This page gathers isotopically pure lattice thermal conductivity at 300 K, formation energy and volume per atom for 9 crystals that contain arsenic. None of these numbers are measured. They come from PBEsol calculations run in GPAW.

| crystal | structure | lattice thermal conductivity at 300 K, single isotopes (W/(m K)) | formation energy (eV/atom) | volume per atom (Å³) |
|---|---|---|---|---|
| B3SbAsP | Imm2 | 223 | 0.05 | 14.16 |
| LiBeAs | P4/nmm | 10 | −0.49 | 14.31 |
| B3SbAs2 | P3m1 | 387 | 0.16 | 14.98 |
| B2SbAs | R3m | 370 | 0.22 | 15.67 |
| NaZnAs | P4/nmm | 3 | −0.40 | 19.92 |
| Al3BAs4 | P-43m | 62 | −0.20 | 20.41 |
| Al3As2P | P3m1 | 47 | −0.47 | 22.12 |
| CdAs2 | I4_122 | 3 | −0.04 | 24.52 |
| Al2InAs3 | P3m1 | 20 | −0.33 | 24.57 |

If you compare pairs of crystals, the one with the higher formation energy mostly also has the higher isotopically pure lattice thermal conductivity at 300 K. Not every pair follows this. For CdAs2 the formation energy is −0.04 eV/atom and the isotopically pure lattice thermal conductivity at 300 K is 3 W/(m K). For Al3As2P they are −0.47 eV/atom and 47 W/(m K). So the higher formation energy here comes with the lower isotopically pure lattice thermal conductivity at 300 K. The 3 crystals that contain antimony have a mean isotopically pure lattice thermal conductivity at 300 K of 327 W/(m K). For the others the mean is 24 W/(m K).